**Crystals that contain germanium compared by mean nearest-neighbour distance and band gap**

We calculated the mean nearest-neighbour distance and band gap of 14 crystals that contain germanium with revPBE in Quantum ESPRESSO, and the table summarizes the results. No calculation was needed for the mean atomic mass, since it follows from the formula.

\begin{tabular}{lrrrr}
\hline
crystal & structure & mean nearest-neighbour distance (Å) & mean atomic mass (u) & band gap (eV) \\
\hline
FeCo2Ge & Heusler & 2.50 & 62 & 0.000 \\
Ge3C & P-4m2 & 2.20 & 57 & 0.000 \\
Si2GeC & P-4m2 & 2.09 & 35 & 0.000 \\
WGe2 & I4/mmm & 2.71 & 110 & 0.000 \\
HgGeO3 & R-3c & 2.03 & 64 & 0.000 \\
GeSn2C & P-4m2 & 2.40 & 81 & 0.000 \\
SiGe3 & P-4m2 & 2.46 & 61 & 0.183 \\
SiGe & P-6m2 & 2.43 & 50 & 0.186 \\
SiGe & zinc blende & 2.43 & 50 & 0.685 \\
TaAlGe2O6 & P4/mmm & 2.04 & 45 & 1.376 \\
HfGeO4 & Cmmm & 1.97 & 53 & 1.552 \\
SiGeO4 & Cmmm & 1.83 & 27 & 2.692 \\
GeO2 & P3\_221 & 1.77 & 35 & 3.314 \\
SiGeO4 & I-4 & 1.66 & 27 & 4.689 \\
\hline
\end{tabular}

The band gap and the mean atomic mass tend to move in opposite directions here: a larger band gap usually comes with a lower mean atomic mass. HfGeO4 and Si2GeC go against this trend. HfGeO4 has the larger band gap of the two (1.552 eV against 0.000 eV), yet its mean atomic mass (53 u) is higher than that of Si2GeC (35 u).